The density and volume per atom of crystals of space group P6_3mc

For 10 crystals of space group P6_3mc, the density and volume per atom given below were calculated with PET-OMat-S using UPET 0.3.1. The mean atomic mass is not a calculated result but follows directly from the chemical formula.

```
crystal	density (g/cm³)	volume per atom (Å³)	mean atomic mass (u)
LaAuGe	9.4	24.0	136.17
HfSiC2	7.2	13.4	57.65
ScAuGe	9.2	19.0	104.85
MoSiC2	5.3	11.6	37.01
CdHSeCl	3.8	25.0	56.96
Ga2InN3	6.2	13.2	49.38
ZrSiC2	4.4	13.6	35.83
AlIn3N4	6.1	14.5	53.43
LaAuSn	9.5	26.5	151.53
Al3InN4	4.4	11.8	31.47
```

Crystals with a higher density generally have a higher mean atomic mass as well. Take MoSiC2 and CdHSeCl. The density of MoSiC2 is higher, 5.3 g/cm³ against 3.8 g/cm³, but its mean atomic mass, 37.01 u, is lower than that of CdHSeCl, 56.96 u. Heavier atoms would by themselves raise the density of CdHSeCl relative to MoSiC2. They occupy more room, however (25.0 Å³ against 11.6 Å³ per atom), and this makes CdHSeCl the less dense crystal. The mean density is 9.4 g/cm³ for the 3 crystals that contain gold and 5.3 g/cm³ for all other crystals in the table.